Below you'll find the density of states near the Fermi level and surface energy of 8 films with (001) faces. Everything was calculated in PySCF at the PBE level.

| crystal | crystal structure | film | DOS within 0.2 eV of the Fermi level (states/eV per atom) | surface energy (J/m²) |
|---|---|---|---|---|
| W(001) | bcc | 15.9 Å | 0.760 | 4.100 |
| MoSi2(001) | I4/mmm | 7.9 Å | 0.495 | 2.292 |
| TaNb2(001) | Fmmm | 7.0 Å | 1.212 | 2.075 |
| Pd(001) | fcc | 7.9 Å | 2.192 | 1.577 |
| VO2(001) | rutile | 5.7 Å | 0.477 | 0.969 |
| Ag(001) | fcc | 12.4 Å | 0.280 | 0.794 |
| AgAs2(001) | Pnnm | 9.1 Å | 0.405 | 0.585 |
| InTe(001) | rock salt | 6.3 Å | 0.388 | 0.112 |

Of all the crystals listed, W(001) comes out with the highest surface energy, 4.100 J/m², while InTe(001) has the lowest, 0.112 J/m². In most cases, a crystal with a higher surface energy also has a higher density of states near the Fermi level. W(001) and Pd(001) don't follow the trend. The surface energy of W(001) is 4.100 J/m², that of Pd(001) 1.577 J/m², yet W(001) has the lower density of states near the Fermi level: 0.760 states/eV per atom against 2.192 states/eV per atom.